**Calculated density of states near the Fermi level, band gap and volume per atom for crystals that contain oxygen**

This table collects calculated density of states near the Fermi level, band gap and volume per atom for 9 crystals that contain oxygen, obtained with SCAN in VASP.

| crystal | structure | DOS within 0.2 eV of the Fermi level (states/eV per atom) | band gap (eV) | volume per atom (Å³) |
|---|---|---|---|---|
| Ba2NbBiO6 | P4/mmm | 0.118 | 0.0 | 15.911 |
| BaSrZrNbO6 | F-43m | 0.225 | 0.0 | 14.107 |
| Ba2ZrNbO6 | Fm-3m | 0.228 | 0.0 | 14.405 |
| BaNbO3 | cubic perovskite | 0.261 | 0.0 | 14.106 |
| LaTiAl2O6 | P-3m1 | 0.319 | 0.0 | 11.516 |
| NbOF2 | P4/mmm | 0.512 | 0.0 | 16.435 |
| HfSnSO | P3m1 | 0.709 | 0.0 | 18.742 |
| Sr3ZnO | Pm-3m | 0.911 | 0.0 | 27.264 |
| CsO2 | I4/mmm | 2.290 | 0.0 | 22.776 |

As a tendency, the volume per atom increases with the density of states near the Fermi level, so crystals with a higher density of states near the Fermi level mostly show a larger volume per atom. Compared with Ba2NbBiO6, LaTiAl2O6 has a higher density of states near the Fermi level (0.319 states/eV per atom against 0.118 states/eV per atom) but a smaller volume per atom (11.516 Å³ against 15.911 Å³), which runs against the trend. Taking the 5 crystals that contain niobium separately, their mean volume per atom is 14.993 Å³, compared with 20.075 Å³ for the remaining crystals. Sr3ZnO has the largest volume per atom in the table, 27.264 Å³, and LaTiAl2O6 has the smallest, 11.516 Å³.